Films that contain indium and their computed mean nearest-neighbour distance, work function, surface energy and band gap

The table below covers 20 films that contain indium. For each one it gives the mean nearest-neighbour distance, work function, surface energy and band gap as I computed them with PBE in VASP.

```
crystal          crystal structure    film  mean nearest-neighbour distance (Å)  work function (eV)  surface energy (J/m²)  band gap (eV)
GaInSb2(010)                    Cm  11.6 Å                                 2.92                 4.3                   0.23            0.0
GaIn2Te3(100)                 Immm   8.7 Å                                 2.92                 4.6                   0.26            0.0
InAu(110)                   P4/mmm  13.4 Å                                 2.98                 4.3                   0.31            0.0
InTl(10-10)                   R-3m   5.0 Å                                 3.29                 3.9                   0.32            0.0
In2SbP(11-20)                 R-3m   4.0 Å                                 2.64                 4.7                   0.35            0.0
InP(110)                 rock salt   3.9 Å                                 2.55                 4.6                   0.44            0.0
In2Cu(010)                    C2/m   5.3 Å                                 2.65                 4.0                   0.46            0.0
Li3In(110)                   Fm-3m   4.7 Å                                 2.87                 3.1                   0.56            0.0
SrIn2SbP(11-20)             P6_3mc   6.6 Å                                 2.74                 4.0                   0.58            0.0
Mg5In(10-10)                 P-62m   9.6 Å                                 3.12                 3.5                   0.70            0.0
YIn3(111)               Cu3Au type   8.1 Å                                 3.22                 3.9                   0.70            0.0
InS(010)                      Pnnm  10.7 Å                                 2.58                 4.2                   0.71            0.0
GaInPt(110)           half-Heusler   4.4 Å                                 2.58                 4.1                   0.74            0.0
LiInCdNi(110)                F-43m   9.0 Å                                 2.71                 4.1                   0.82            0.0
InNiAuSn(11-20)               P3m1   8.4 Å                                 2.60                 4.3                   0.83            0.0
InNi2Sb(100)                Pmn2_1   5.7 Å                                 2.53                 4.5                   1.07            0.0
InNiCu(11-20)                 P3m1  10.6 Å                                 2.58                 4.4                   1.08            0.0
InCuO2(10-10)                 R-3m   5.8 Å                                 1.88                 5.6                   1.16            0.0
Zr2InNi2(100)               P4/mbm  10.8 Å                                 2.61                 3.7                   1.86            0.0
YIn2N3(001)                   Immm  10.0 Å                                 2.28                 4.9                   1.88            0.0
```

The mean nearest-neighbour distance ranges from 1.88 Å for InCuO2(10-10) up to 3.29 Å for InTl(10-10). As a rough trend, the entries with a larger mean nearest-neighbour distance have a lower surface energy. I'd point to LiInCdNi(110) and InP(110) as one exception. The mean nearest-neighbour distance is 2.71 Å for LiInCdNi(110) and 2.55 Å for InP(110), while the surface energy is 0.82 J/m² for LiInCdNi(110) and 0.44 J/m² for InP(110), so the surface energy of LiInCdNi(110) is higher despite its larger mean nearest-neighbour distance. I find almost equal mean nearest-neighbour distance values for GaInPt(110) and Zr2InNi2(100), 2.58 Å and 2.61 Å, but a clear gap in the surface energy, 0.74 J/m² against 1.86 J/m².